# Crystals of space group I-42m compared by lattice parameter a, minimum direct gap and density

This table holds lattice parameter a, minimum direct gap and density for 7 crystals of space group I-42m. The values come from PBE+D3 calculations run in CP2K.

<table>
<tr><th>crystal</th><th>a (Å)</th><th>minimum direct gap (eV)</th><th>density (g/cm³)</th></tr>
<tr><td>GaAl3N4</td><td>4.42</td><td>3.469</td><td>3.984</td></tr>
<tr><td>SrSn2PbO6</td><td>5.76</td><td>1.532</td><td>7.442</td></tr>
<tr><td>CaSn2PbO6</td><td>5.69</td><td>1.609</td><td>7.084</td></tr>
<tr><td>Li2HgSiTe4</td><td>6.23</td><td>0.832</td><td>5.238</td></tr>
<tr><td>BaSn2PbO6</td><td>5.86</td><td>1.228</td><td>7.743</td></tr>
<tr><td>Al3GaSb4</td><td>6.20</td><td>0.927</td><td>4.434</td></tr>
<tr><td>GaAl3As4</td><td>5.71</td><td>1.442</td><td>4.019</td></tr>
</table>

In most pairs, the crystal with the larger minimum direct gap has the smaller lattice parameter a. SrSn2PbO6 and GaAl3As4 go against this. The minimum direct gap is 1.532 eV for SrSn2PbO6 and 1.442 eV for GaAl3As4, while the lattice parameter a is 5.76 Å for SrSn2PbO6 and 5.71 Å for GaAl3As4, so SrSn2PbO6 has the larger lattice parameter a despite its larger minimum direct gap. Li2HgSiTe4 tops the table in lattice parameter a with 6.23 Å, while GaAl3N4 comes last with 4.42 Å.